Results for point defects in crystals that contain oxygen, maximum gap near the Fermi level and change in volume per atom

The table lists the maximum gap near the Fermi level and change in volume per atom of 12 point defects in crystals that contain oxygen. All values were calculated with PBEsol in VASP 6.6.1.

```
crystal     crystal structure                                                                defect  max. gap near the Fermi level (eV)  change in volume (%)
ZnO                  wurtzite                                             Y-doped, cell of 36 atoms                               0.776                 2.976
Cu2O                    Pn-3m                                                                 25% N                               0.800                -0.947
BaSrZrTiO6              F-43m                                                               16.7% N                               1.158                 2.016
CdGeO3                    R-3                                                              12.5% Sb                               1.388                 2.681
Na3ClO                  Pm-3m                                                               12.5% P                               1.495                 8.173
MgZnO2                   P3m1   Y-doped, −1.5% biaxial strain in the (0001) plane, cell of 36 atoms                               1.563                 1.964
SiGeO4                   Cmmm  Ti-doped, −2.25% biaxial strain in the (001) plane, cell of 24 atoms                               1.909                 0.781
Ga2O3                    R-3c                                                                25% Cd                               1.914                 8.685
BaTa2O6                  Pbam                                                              8.33% Cl                               2.425                 8.143
Li2ZrTeO6                  R3                                             V-doped, cell of 40 atoms                               2.675                -0.940
Zr3HfO8                  Pmm2                                             N-doped, cell of 24 atoms                               2.745                 0.595
HfO2                 P4_2/nmc                        12.5% N, −2% biaxial strain in the (001) plane                               3.127                 0.537
```

Of all entries, the change in volume per atom of Ga2O3 with 25% Cd is largest (8.685 %). That of Cu2O with 25% N is smallest (-0.947 %). In this table, no clear relation is seen between change in volume per atom and maximum gap near the Fermi level.